## Mean nearest-neighbour distance and maximum zone-centre phonon frequency without LO shift of crystals of space group I4/mmm: calculated values

The table lists the mean nearest-neighbour distance and maximum zone-centre phonon frequency without LO shift of 16 crystals of space group I4/mmm, which I calculated with PBEsol in Quantum ESPRESSO.

| crystal | mean nearest-neighbour distance (Å) | max. phonon at Γ, no LO shift (cm⁻¹) |
|---|---|---|
| Ba2BeN2 | 2.00 | 1180.82 |
| Li2As2C | 2.12 | 1040.78 |
| Sc2AlInN4 | 2.14 | 554.42 |
| Ba2GeO4 | 2.15 | 518.78 |
| Sc3GaN4 | 2.19 | 556.58 |
| K2CdH4 | 2.24 | 1127.79 |
| Ba2PbO4 | 2.27 | 555.81 |
| Y2InN3 | 2.36 | 561.14 |
| LaCo2Si2 | 2.44 | 388.78 |
| Ca2ZnP2 | 2.45 | 421.04 |
| YRu2P2 | 2.48 | 435.96 |
| SrAg2Si2 | 2.63 | 406.52 |
| Ca4Bi2O | 2.68 | 313.39 |
| TiNbAl2 | 2.79 | 316.54 |
| Rb2SnBr4Cl2 | 2.80 | 288.48 |
| La2TeS2 | 2.95 | 308.40 |

The highest maximum zone-centre phonon frequency without LO shift I found is that of Ba2BeN2 (1180.82 cm⁻¹). The lowest maximum zone-centre phonon frequency without LO shift is that of Rb2SnBr4Cl2 (288.48 cm⁻¹). Most crystals with a larger mean nearest-neighbour distance have a lower maximum zone-centre phonon frequency without LO shift. One exception is Y2InN3: its mean nearest-neighbour distance is larger than that of Ba2GeO4 (2.36 Å against 2.15 Å), yet its maximum zone-centre phonon frequency without LO shift is higher (561.14 cm⁻¹ against 518.78 cm⁻¹). Li2As2C and Ba2GeO4 are almost equal in mean nearest-neighbour distance, at 2.12 Å and 2.15 Å. Their maximum zone-centre phonon frequencies without LO shift, 1040.78 cm⁻¹ and 518.78 cm⁻¹, are clearly apart.